Films with (100) faces: work function, mean nearest-neighbour distance and surface energy

The table lists work function, mean nearest-neighbour distance and surface energy for 8 films with (100) faces. All values were calculated with PBE in VASP.

```
crystal,crystal structure,film,work function (eV),mean nearest-neighbour distance (Å),surface energy (J/m²)
InAg(100),C2/m,4.9 Å,4.07,2.988,0.487
Fe2As(100),P4/nmm,7.3 Å,4.54,2.408,1.342
Cu6Pt(100),C2/m,8.6 Å,4.56,2.526,1.364
Zr5HfN6(100),C2/m,13.8 Å,2.21,2.237,1.406
TiTaS2(100),Imm2,6.6 Å,3.77,2.432,1.500
Zr2Au(100),I4/mmm,6.6 Å,3.54,2.912,1.633
TaWN2(100),Imm2,7.3 Å,4.56,2.135,2.261
WMo(100),Cmmm,7.9 Å,4.04,2.666,3.664
```

Sorting by surface energy does not bring out any clear order in work function.